Here we turn to 9 crystals that contain potassium. Their electronic permittivity, mean nearest-neighbour distance, density and band gap, as listed in the table, come from calculations with PBEsol performed in VASP 6.6.1.

```
crystal           structure  electronic relative permittivity  mean nearest-neighbour distance (Å)  density (g/cm³)  band gap (eV)
K2PtBr6              P4/mnc                             4.652                                2.677              4.7           1.35
KCdCl3     cubic perovskite                             3.305                                2.792              3.1           1.72
KAgBr2                 Pmmm                             3.953                                2.914              4.5           1.43
KS                    P-62m                             3.231                                2.640              2.0           1.42
KNa3Te2O6               P-3                             3.240                                2.100              3.9           3.48
K3Mo2BrO7          P6_3/mmc                             3.047                                2.126              3.4           3.12
KNaTe                  Pnma                             4.512                                3.246              3.2           1.98
KLaBrN                  R3m                             4.919                                2.768              4.6           2.02
K2PdBrCl3              Amm2                             2.937                                2.575              3.0           1.34
```

The highest electronic permittivity in the table, 4.919, belongs to KLaBrN, whereas K2PdBrCl3 has the lowest, 2.937. Where the electronic permittivity is higher, the density is usually higher too. The tendency is not without exceptions. Thus KCdCl3 has a higher electronic permittivity than K3Mo2BrO7 (3.305 against 3.047), yet its density is lower: 3.1 g/cm³ compared with 3.4 g/cm³. Consider KS and KNa3Te2O6. Their electronic permittivity is practically the same, 3.231 against 3.240, but their density is not, at 2.0 g/cm³ against 3.9 g/cm³.

Calculations of this kind do not show whether all of these crystals can be made. Some of them exist only on paper.